Films with (11-20) faces: calculated work function and density of states near the Fermi level

We begin with a table of 16 films with (11-20) faces. It shows the work function and density of states near the Fermi level of each crystal, calculated in VASP with r2SCAN+rVV10. All structures had been relaxed beforehand, using PBE.

```
crystal	crystal structure	film	work function (eV)	DOS within 0.2 eV of the Fermi level (states/eV per atom)
Pd2BiSb(11-20)	P-6m2	10.5 Å	4.6	0.5
Bi(11-20)	R-3m	4.6 Å	4.2	0.3
Zr2Hf2N3(11-20)	R3m	6.4 Å	3.5	0.6
Al3Ni(11-20)	R-3m	7.2 Å	4.4	0.5
SrAu2(11-20)	P6/mmm	4.8 Å	4.4	0.3
TiMoN2(11-20)	P-6m2	7.2 Å	4.2	0.7
TiAs(11-20)	P6_3/mmc	9.1 Å	4.3	0.7
TiS(11-20)	WC type	9.8 Å	3.7	0.5
MgRuN2(11-20)	R3m	4.9 Å	4.1	0.8
Y2C(11-20)	–	7 Å, Y at the surface	2.9	0.7
CrN(11-20)	WC type	6.7 Å	4.6	0.9
CoPtO2(11-20)	R-3m	8.6 Å	4.8	0.4
WN(11-20)	WC type	10.0 Å	4.6	0.4
ZrNbN2(11-20)	P-6m2	6.1 Å	3.9	0.5
NbSiC2(11-20)	R3m	9.6 Å	4.0	0.3
LuYC(11-20)	–	7 Å, Lu at the surface	3.0	0.7
```

If we compare density of states near the Fermi level and work function, no consistent pattern emerges in this set.